Using UPET with PET-OMAD-S, the transverse speed of sound and elastic constant C11 were calculated for 18 crystals that contain oxygen. The table shows the results.

| crystal | structure | transverse speed of sound (km/s) | C11 (GPa) |
|---|---|---|---|
| RbBrO3 | R3m | 1.755 | 42 |
| In2O3 | R-3c | 2.946 | 275 |
| Ba3In2O5F2 | I4/mmm | 2.392 | 150 |
| NaSbO3 | R-3 | 2.700 | 197 |
| WMoO6 | P6/mmm | 4.522 | 357 |
| ReO3 | ReO3 type | 4.242 | 642 |
| ReWO6 | P4/mmm | 4.197 | 633 |
| SiGeO4 | I-4 | 3.047 | 69 |
| Rb2MoO4 | spinel | 2.143 | 71 |
| NaYO2 | R-3m | 3.314 | 220 |
| Mg6WSeO12 | R-3 | 3.989 | 246 |
| GaPO4 | I-4 | 2.709 | 56 |
| VPO4 | I4_1/a | 3.881 | 373 |
| CrReO6 | P4mm | 3.639 | 336 |
| InAsO4 | I4_1/a | 2.811 | 285 |
| RbTcO4 | I4_1/a | 1.506 | 29 |
| RbW2O6 | Fm-3m | 4.152 | 515 |
| GeSnO4 | I4_1/a | 2.785 | 365 |

WMoO6 has the highest transverse speed of sound in the table, 4.522 km/s, and RbTcO4 the lowest, 1.506 km/s. On the whole, the transverse speed of sound is higher where the elastic constant C11 is higher. Compare GeSnO4 with Mg6WSeO12. The elastic constant C11 of GeSnO4 is higher (365 GPa against 246 GPa), while its transverse speed of sound is lower (2.785 km/s against 3.989 km/s). Grouping the crystals helps here: the 4 that contain tungsten have a mean transverse speed of sound of 4.215 km/s, the rest a mean of 2.848 km/s.